Calculated defect formation energy, gap between filled and empty levels and outward shift of the neighbours of point defects in crystals that contain oxygen

Each row of the table belongs to one of 10 point defects in crystals that contain oxygen and gives defect formation energy, gap between filled and empty levels and outward shift of the neighbours, calculated with PBE in the unnamed code.

```
crystal    crystal structure                                               defect  defect formation energy (eV)  gap between filled and empty levels (eV)  mean outward shift of neighbours (Å)
CaGe2O5                  P-1            O vacancy (site 2 of 5), cell of 31 atoms                         3.385                                      2.02                                 −0.02
ZnSn2O3                    –           Sn-on-Zn antisite, sheet, cell of 36 atoms                        −0.100                                      2.44                                 −0.08
Si3SnO8                 Immm           Si vacancy (6-fold site), cell of 35 atoms                        13.013                                      0.00                                  0.17
Si2N2O                Cmc2_1                          N vacancy, cell of 39 atoms                         5.292                                      0.74                                 −0.09
NaCo5O3F5                 Cm            O vacancy (site 3 of 3), cell of 27 atoms                         3.138                                      0.00                                 −0.10
AlGaIn2O6              P-6m2  O vacancy (next to 1 Ga and 3 In), cell of 39 atoms                         4.138                                      0.26                                  0.00
Mg2ZnHgO4               Amm2                         Mg vacancy, cell of 31 atoms                         7.375                                      0.00                                  0.27
MgO                 wurtzite                          O vacancy, cell of 47 atoms                         6.059                                      1.95                                  0.01
ZrHf3O8                I-42m                  Hf-on-Zr antisite, cell of 48 atoms                        −0.071                                      4.49                                 −0.01
In4AsPO10                 P1           O vacancy (site 5 of 10), cell of 31 atoms                         2.320                                      1.55                                 −0.24
```

A tendency is clear: where the gap between filled and empty levels is larger, the defect formation energy is mostly lower. Compare the O vacancy in MgO with the O vacancy in NaCo5O3F5: the O vacancy in MgO has the larger gap between filled and empty levels, 1.95 eV against 0.00 eV, and still its defect formation energy (6.059 eV) is higher than that of the O vacancy in NaCo5O3F5 (3.138 eV).